The values of band gap and effective electron mass in this table are calculated, not measured. They come from SCAN runs in VASP for 8 crystals of four elements. All calculations start from structures that had been relaxed with PBEsol. Mean atomic masses are taken from the formulas.

```
crystal	band gap (eV)	mean atomic mass (u)	electron mass (mₑ)
Ba2SrHf3O9 (P4/mmm)	4.164	69.4	0.479
GaInSeS (Pmn2_1)	1.233	73.9	0.231
NaSbTeSe (R3m)	0.984	87.8	0.159
Mg2SiSnN4 (Aem2)	1.842	31.4	0.261
CaTa2SnO7 (Imma)	1.166	57.5	0.786
MgZnGe2O4 (P3m1)	0.678	37.4	0.940
AlFe2BiO6 (R3)	1.268	44.4	1.717
Zr2TiSi3O12 (P2)	4.728	28.1	2.086
```

The largest effective electron mass here is 2.086 mₑ, for Zr2TiSi3O12. The smallest is 0.159 mₑ, for NaSbTeSe. A larger effective electron mass usually goes with a lower mean atomic mass here. This is a tendency, not a strict rule. Compare CaTa2SnO7 with Mg2SiSnN4. The effective electron mass of CaTa2SnO7 is larger, at 0.786 mₑ versus 0.261 mₑ. Its mean atomic mass, at 57.5 u versus 31.4 u, is higher all the same. The 5 crystals that contain oxygen have a mean effective electron mass of 1.202 mₑ. The others have a mean of 0.217 mₑ.